## Debye temperature and band gap in crystals that contain phosphorus

This table covers 10 crystals that contain phosphorus. Its columns give the Debye temperature and band gap. The numbers come from WC calculations run in GPAW 26.7.0.

```json
[
  {"crystal": "GaB3P4", "structure": "P-43m", "elastic Debye temperature (K)": 770.7, "band gap (eV)": 0.24},
  {"crystal": "AlB2AsP2", "structure": "I-4m2", "elastic Debye temperature (K)": 677.7, "band gap (eV)": 0.47},
  {"crystal": "NbP", "structure": "I4_1md", "elastic Debye temperature (K)": 551.8, "band gap (eV)": 0.00},
  {"crystal": "AlP", "structure": "rock salt", "elastic Debye temperature (K)": 537.4, "band gap (eV)": 0.00},
  {"crystal": "ZrCoP", "structure": "half-Heusler", "elastic Debye temperature (K)": 492.9, "band gap (eV)": 1.30},
  {"crystal": "Al3AsP2", "structure": "I-4m2", "elastic Debye temperature (K)": 468.9, "band gap (eV)": 1.36},
  {"crystal": "Ga5As4P", "structure": "I-4", "elastic Debye temperature (K)": 344.4, "band gap (eV)": 0.58},
  {"crystal": "CuSnPF", "structure": "P4/mmm", "elastic Debye temperature (K)": 336.8, "band gap (eV)": 0.00},
  {"crystal": "InP", "structure": "zinc blende", "elastic Debye temperature (K)": 294.8, "band gap (eV)": 0.54},
  {"crystal": "Na3P", "structure": "ReO3 type", "elastic Debye temperature (K)": 244.6, "band gap (eV)": 0.32}
]
```

Take the 3 crystals that contain arsenic. Their band gap averages 0.80 eV. The other crystals average 0.34 eV. The band gap does not rise or fall in any clear way with the Debye temperature. For these crystals, the two seem unrelated.